For each of 18 point defects in crystals that contain yttrium, the defect formation energy, maximum gap near the Fermi level and maximum shift of a host atom were calculated using r2SCAN as implemented in the unnamed plane-wave code, and the results are collected in the following table.

```
crystal     crystal structure                                             defect  defect formation energy (eV)  max. gap near the Fermi level (eV)  max. shift of a host atom (Å)
LaYAl2O6                  R32                 Y-on-La antisite, cell of 40 atoms                         -0.05                                5.19                            0.1
Y2ScAlO6                   R3   Sc-on-Y antisite (site 2 of 2), cell of 40 atoms                          0.53                                4.97                            0.2
LaY3O6                   P3m1          Y vacancy (site 2 of 3), cell of 29 atoms                         14.10                                4.24                            0.6
Y2O3                     R-3c                  Li interstitial, cell of 31 atoms                          2.05                                3.98                            0.3
La2Lu2Y2O9               P3m1   Lu-on-Y antisite (site 1 of 2), cell of 45 atoms                          0.22                                3.90                            0.1
Y2Sc4O9                    R3          Y vacancy (7-fold site), cell of 59 atoms                         13.41                                3.60                            0.7
YGaO3                     R32                 Ga-on-Y antisite, cell of 40 atoms                          4.00                                3.57                            0.4
YScSi2O7                   C2          O vacancy (site 2 of 4), cell of 32 atoms                          6.45                                3.20                            0.2
YAlO3                     R32                   Y interstitial, cell of 41 atoms                          3.47                                2.71                            1.1
YNbO4                    P2/c                        Y vacancy, cell of 23 atoms                         15.44                                2.47                            0.3
YAlIn2O6                   R3          O vacancy (site 2 of 2), cell of 39 atoms                          4.95                                2.20                            0.3
YScAlGaN4                  Pm                 Y-on-Sc antisite, cell of 32 atoms                          0.49                                2.16                            0.1
YSc2Ga2N5                R-3m                 Y-on-Sc antisite, cell of 30 atoms                          0.83                                1.38                            0.1
YAlGa4N6                   Cm         Ga vacancy (site 2 of 2), cell of 35 atoms                          7.49                                1.33                            0.2
Y4Te4SeS                 Imm2  Se-on-Te antisite (5-fold site), cell of 30 atoms                         -0.49                                1.02                            0.4
YScGaN3                  P3m1                 Y-on-Ga antisite, cell of 24 atoms                         -2.56                                0.82                            0.1
YGaIn2N4                   Cm                 Ga-on-Y antisite, cell of 32 atoms                          2.20                                0.75                            0.2
YGa2N3                   P3m1                   N interstitial, cell of 25 atoms                          2.12                                0.50                            0.4
```

For the crystals considered here, knowing the maximum gap near the Fermi level gives little indication of the defect formation energy. Averaged over the 11 crystals that contain oxygen, the maximum gap near the Fermi level is 3.64 eV. For the other crystals the average is 1.14 eV. All defects are neutral, and their energies refer to atoms exchanged with the pure elements.